Density of states near the Fermi level and degree of spin polarisation near the Fermi level of crystals that contain palladium

Each row is one of 18 crystals that contain palladium. The columns give the density of states near the Fermi level and degree of spin polarisation near the Fermi level. These are calculated values, obtained with r2SCAN in VASP 6.6.1. Structure relaxation was done with PBE prior to the calculations listed here.

| crystal | DOS within 0.2 eV of the Fermi level (states/eV per atom) | degree of spin polarisation (%) |
|---|---|---|
| Ni5Pd (P-6m2) | 1.318 | 75.2 |
| CoNiPd (P3m1) | 1.066 | 72.3 |
| Ni3Pd2 (I4/mmm) | 1.227 | 71.8 |
| Fe5Pd (P-6m2) | 0.972 | 71.2 |
| MnCoNi3Pd3 (P-4m2) | 0.863 | 69.3 |
| Fe2Pd3 (I4/mmm) | 0.791 | 68.6 |
| Co5Pd (P-6m2) | 0.837 | 67.7 |
| Co3Pd (P-6m2) | 0.794 | 66.0 |
| Fe3Pd2 (I4/mmm) | 0.637 | 63.3 |
| Co7Pd3 (P3m1) | 0.670 | 61.5 |
| Fe4Pd (R-3m) | 0.629 | 60.3 |
| FeNiPdPt (Pmmm) | 0.625 | 59.2 |
| Fe2CoNiPd2 (Amm2) | 0.655 | 56.4 |
| FePdPt (P3m1) | 0.679 | 54.1 |
| Fe2Pd3Pt3 (P-4m2) | 0.666 | 42.2 |
| CoPdGe (P3m1) | 0.636 | 32.3 |
| MnPdPt2 (P4mm) | 0.798 | 23.4 |
| TiCoCuPd (P4mm) | 0.329 | 14.8 |

As a rule of thumb, a higher density of states near the Fermi level comes with a higher degree of spin polarisation near the Fermi level in this table. Some crystals do not follow it. Compare MnPdPt2 and Fe3Pd2. MnPdPt2 has the higher density of states near the Fermi level, 0.798 states/eV per atom against 0.637 states/eV per atom. But its degree of spin polarisation near the Fermi level is lower, 23.4 % against 63.3 %. Fe2Pd3 and MnPdPt2 have nearly the same density of states near the Fermi level (0.791 states/eV per atom and 0.798 states/eV per atom). Their degree of spin polarisation near the Fermi level differs clearly: 68.6 % against 23.4 %. Mean degree of spin polarisation near the Fermi level: 44.7 % for the 4 crystals that contain platinum, 60.8 % for the others.

The calculations cannot tell whether each crystal can be made. Some of them are known only from calculations.